Crystals of the NiAs type and their maximum zone-centre phonon frequency without LO shift and lattice parameter c

The table holds calculated maximum zone-centre phonon frequency without LO shift and lattice parameter c. It covers 17 crystals of the NiAs type. The calculations used MACE-MPA-0 in MACE.

| crystal | max. phonon at Γ, no LO shift (cm⁻¹) | c (Å) |
|---|---|---|
| NbCu | 298 | 4.736 |
| TaS | 399 | 6.619 |
| CoTe | 228 | 5.310 |
| NbPt | 182 | 5.375 |
| NiBi | 184 | 5.298 |
| PtPb | 134 | 5.576 |
| LiB | 1175 | 3.097 |
| CuSn | 198 | 5.087 |
| ZrS | 332 | 6.976 |
| FeAs | 236 | 5.031 |
| TaP | 378 | 6.617 |
| ZrSe | 226 | 7.328 |
| NiAs | 276 | 4.962 |
| PdSb | 187 | 5.596 |
| WN | 597 | 5.783 |
| InSn | 116 | 6.964 |
| ZrTe | 202 | 7.672 |

LiB has the highest maximum zone-centre phonon frequency without LO shift in the table, 1175 cm⁻¹. InSn has the lowest maximum zone-centre phonon frequency without LO shift, 116 cm⁻¹. In this table the lattice parameter c and the maximum zone-centre phonon frequency without LO shift show no clear relation. One element moves down its group in the series ZrS 332 cm⁻¹, ZrSe 226 cm⁻¹, ZrTe 202 cm⁻¹. The maximum zone-centre phonon frequency without LO shift decreases at every step.